# Calculated density of states near the Fermi level and maximum atomic spin moment of point defects in crystals that contain lithium

For this exercise we take 8 point defects in crystals that contain lithium and tabulate their density of states near the Fermi level and maximum atomic spin moment, values that were calculated with r2SCAN using the unnamed plane-wave code. Before these calculations, the structures were relaxed with PBEsol, a different method.

| crystal | crystal structure | defect | DOS within 0.4 eV of the Fermi level (states/eV per atom) | max. spin moment of an atom (μB) |
|---|---|---|---|---|
| Li4FeCuCl8 | C2/m | Zn-doped, cell of 28 atoms | 0.12 | 3.55 |
| LiCo2O4 | Imma | Cu-doped, cell of 28 atoms | 0.36 | 2.71 |
| LiMg6MnO8 | P4/mmm | H-doped, cell of 32 atoms | 0.07 | 3.73 |
| LiTi2O4 | Imm2 | Mo-doped, cell of 35 atoms | 0.16 | 0.91 |
| Li5TiAs2N | P4/mmm | V-doped, cell of 36 atoms | 0.13 | 0.87 |
| LiCo2 | P6_3/mmc | 12.5% Ni | 0.73 | 1.95 |
| LiMnPd2 | Heusler | Li vacancy, cell of 31 atoms | 0.24 | 4.07 |
| LiMnAs | P4/nmm | Li vacancy, cell of 23 atoms | 0.17 | 3.75 |

In this set of crystals, knowing the maximum atomic spin moment tells us little about the density of states near the Fermi level. The maximum atomic spin moment is largest for the Li vacancy in LiMnPd2, at 4.07 μB, and smallest for V-doped Li5TiAs2N, at 0.87 μB. For the 3 crystals that contain manganese, the maximum atomic spin moment averages 3.85 μB, whereas the remaining crystals have a mean of 2.00 μB.